We calculated the effective electron mass, band gap and effective hole mass of 13 crystals that contain oxygen with PBE, using CP2K. The results are listed below. The crystal structures were relaxed with PBEsol before these calculations.

```
crystal	electron mass (mₑ)	band gap (eV)	hole mass (mₑ)
GaInSn2O6 (R3)	1.1	0.9	1.879
LiAg3C2O6 (P1)	0.9	1.0	1.169
TiGe2SnO6 (P4/mmm)	0.3	1.6	1.414
HfSiGeSnO8 (Imm2)	0.3	1.9	1.597
Hf2GeO6 (P-3m1)	0.9	2.2	1.021
HfWH2O6 (R-3)	0.7	2.2	0.813
ZrSnPb2O6 (Amm2)	0.3	2.3	0.613
Cs6BrCl3O (R-3c)	0.4	2.3	5.270
BaTiSnPbO6 (I-4)	0.5	2.9	1.155
Mg6ZnO7 (R-3m)	0.4	3.5	1.508
Sr2ZrHfO6 (Fm-3m)	0.5	3.6	1.236
LaLu3O6 (P3m1)	1.3	4.0	1.256
K2WO4 (C2/m)	0.6	4.7	3.085
```

Knowing the effective electron mass of a crystal in this table tells little about its effective hole mass.